**Calculated density and volume per atom of crystals of two elements**

Calculations with CHGNet 0.3.0 in the chgnet package provided the density and volume per atom of the 10 crystals of two elements listed here. The mean atomic mass is derived from the composition and does not depend on the calculations.

```
crystal    structure  density (g/cm³)  volume per atom (Å³)  mean atomic mass (u)
Si15Ge          P3m1              2.5                  20.6                    31
CdAg       CsCl type              9.4                  19.6                   110
SiO2            Imma              1.7                  19.0                    20
HgO      zinc blende              9.8                  18.3                   108
PbO2          rutile              9.0                  14.8                    80
LiIr         WC type             12.1                  13.6                   100
NiS        NiAs type              5.7                  13.3                    45
CrSi2         P6_222              5.0                  11.9                    36
CoSi           P2_13              6.6                  10.9                    44
TiO2        P4_2/nmc              4.3                  10.4                    27
```

In this table, the mean atomic mass and the volume per atom show no clear relation.